Crystals of space group P6_3mc: volume per atom and density

VASP calculations with PBE give the volume per atom and density listed here for 8 crystals of space group P6_3mc.

```
crystal	volume per atom (Å³)	density (g/cm³)
CsSe	49.27	3.57
In3Sb2As	34.17	5.37
Cd3Se2S	28.62	5.10
BBi	20.99	8.69
HfSiF	16.03	7.79
LiW	12.75	12.42
Mn	12.36	7.38
WC	12.17	13.36
```

Of all crystals here, CsSe has the largest volume per atom and WC the smallest. Crystals with a higher density mostly have a smaller volume per atom. Compare BBi and Mn: the density is higher for BBi (8.69 g/cm³, against 7.38 g/cm³), but the volume per atom is larger (20.99 Å³, against 12.36 Å³). Density is mean atomic mass over volume per atom. For BBi the volume is larger, but the mass, 110 u against 55 u for Mn, is larger still. So BBi is denser.